# A table of maximum atomic spin moments for crystals of space group Imma

The table below collects the maximum atomic spin moments for 11 crystals of space group Imma, computed with r2SCAN in VASP 6.6.1. These calculations start from structures relaxed earlier with another method, namely PBE+U. Mean atomic mass is different: there is no calculation behind it, just the chemical formula.

| crystal | max. spin moment of an atom (μB) | mean atomic mass (u) |
|---|---|---|
| Li2MgNiF7 | 0.91 | 21 |
| Na2MnFeF7 | 4.52 | 26 |
| K2AlFeF7 | 3.71 | 27 |
| LiNiCuF4 | 1.75 | 29 |
| MnAlGaO4 | 4.50 | 31 |
| MgVAg2F7 | 1.86 | 39 |
| CsCrFeF6 | 3.74 | 39 |
| CrNiAg2F7 | 2.90 | 42 |
| RbNiAgF5 | 1.67 | 43 |
| KFePtF5 | 3.71 | 48 |
| MnAlTl2F7 | 4.64 | 57 |

If we look down the maximum atomic spin moment column, MnAlTl2F7 has the largest maximum atomic spin moment, 4.64 μB, while Li2MgNiF7 has the smallest maximum atomic spin moment, 0.91 μB. As for maximum atomic spin moment and mean atomic mass, I can't see a clear link between them in these numbers. Averaging the maximum atomic spin moment over the 3 crystals that contain manganese gives 4.55 μB. Over the others it gives 2.53 μB.